The data set contains 13 crystals that contain hafnium. For each, the effective electron mass and density were calculated with PBE, using VASP 6.6.1.

```
crystal     structure  electron mass (mₑ)  density (g/cm³)
Zr3HfS8         P-4m2               0.199              4.7
HfGaN2F         P-6m2               0.205              7.9
Zr3HfS8         I-42m               0.282              4.7
HfGeTe4        Cmc2_1               0.359              6.6
Ca2HfSnO6        I4/m               0.396              6.0
ZrHf3S8         P-4m2               0.495              6.0
BaSrZrHfO6       P2/m               0.518              6.7
Y4ZrHfO10        Amm2               0.528              5.2
Hf2SiGeO8       I-4m2               0.556              7.1
HfSi2GeO8        P2/m               0.559              6.3
HfSi2N4            Pm               0.601              5.6
Li4ZrHfO6          C2               0.764              5.3
ZrHfGe2O8         I-4               0.815              7.1
```

Within the present data, the effective electron mass gives little indication of the density. BaSrZrHfO6 and Y4ZrHfO10 have nearly the same effective electron mass (0.518 mₑ and 0.528 mₑ) but clearly different values of the density (6.7 g/cm³ and 5.2 g/cm³). Whether all of these crystals can be made is beyond what such calculations show, and some of them exist only on paper.